### Crystals of space group P-4m2: lattice parameter a and band gap

This entry covers 7 crystals of space group P-4m2. Their lattice parameter a and band gap were calculated with PBEsol+SOC, using VASP. The mean atomic mass is not a calculated result. It follows from the formula.

| crystal | a (Å) | mean atomic mass (u) | band gap (eV) |
|---|---|---|---|
| ZnPbTe2 | 4.490 | 132 | 0.000 |
| HgZnTe2 | 4.437 | 130 | 0.000 |
| ZnCdTe2 | 4.429 | 108 | 0.549 |
| MgZnTe2 | 4.403 | 86 | 1.254 |
| Ge3Pb | 4.237 | 106 | 0.000 |
| Al2SbAs | 4.189 | 63 | 0.443 |
| Ge3Sn | 4.183 | 84 | 0.000 |

ZnPbTe2 has the largest lattice parameter a in the table, at 4.490 Å. Ge3Sn has the smallest, at 4.183 Å. The mean atomic mass and the lattice parameter a tend to rise together. Some crystals do not follow this. Compare Ge3Pb with MgZnTe2. The mean atomic mass of Ge3Pb is higher, at 106 u versus 86 u. Its lattice parameter a, at 4.237 Å versus 4.403 Å, is smaller all the same. Split the table into the 4 crystals that contain tellurium and the rest. The mean lattice parameter a is 4.440 Å for the first group and 4.203 Å for the second.